Elastic constant C13, elastic constant C12 and density of crystals of space group R-3m

Calculated elastic constant C13, elastic constant C12 and density of 17 crystals of space group R-3m. Method PET-MAD-S 1.6, program UPET.

| crystal | C13 (GPa) | C12 (GPa) | density (g/cm³) |
|---|---|---|---|
| MgAl7 | 49 | 53.46 | 2.663 |
| Cs2Rb2PCl | 7 | 7.94 | 3.043 |
| NaInH4 | 24 | 40.12 | 3.506 |
| Sr2AsBr | 17 | 19.17 | 4.148 |
| ZnAl4Pd | 52 | 62.07 | 4.478 |
| Sr3P2O8 | 56 | 69.22 | 4.532 |
| Sc3GaN4 | 97 | 128.56 | 5.019 |
| Sc2GeTe | 36 | 25.27 | 5.163 |
| Zn6Sb3As | 45 | 42.97 | 5.894 |
| Zn2TeSe | 44 | 47.29 | 6.650 |
| BaHgF4 | 60 | 72.80 | 6.745 |
| InCuTe2 | 40 | 50.93 | 7.263 |
| Ag4AsCl | 31 | 43.00 | 7.431 |
| Zr2Nb3N5 | 196 | 145.21 | 7.781 |
| LiAg4Sb2 | 23 | 55.74 | 7.943 |
| In2Ag3 | 44 | 64.02 | 9.256 |
| Ta2SiC | 169 | 133.13 | 12.152 |

Crystals with a higher elastic constant C12 mostly have a higher elastic constant C13. LiAg4Sb2 and Zn6Sb3As go against this. LiAg4Sb2 has the higher elastic constant C12 (55.74 GPa against 42.97 GPa) but a lower elastic constant C13 (23 GPa against 45 GPa). Of all entries, Zr2Nb3N5 has the highest elastic constant C12 and Cs2Rb2PCl the lowest elastic constant C12, with 145.21 GPa and 7.94 GPa.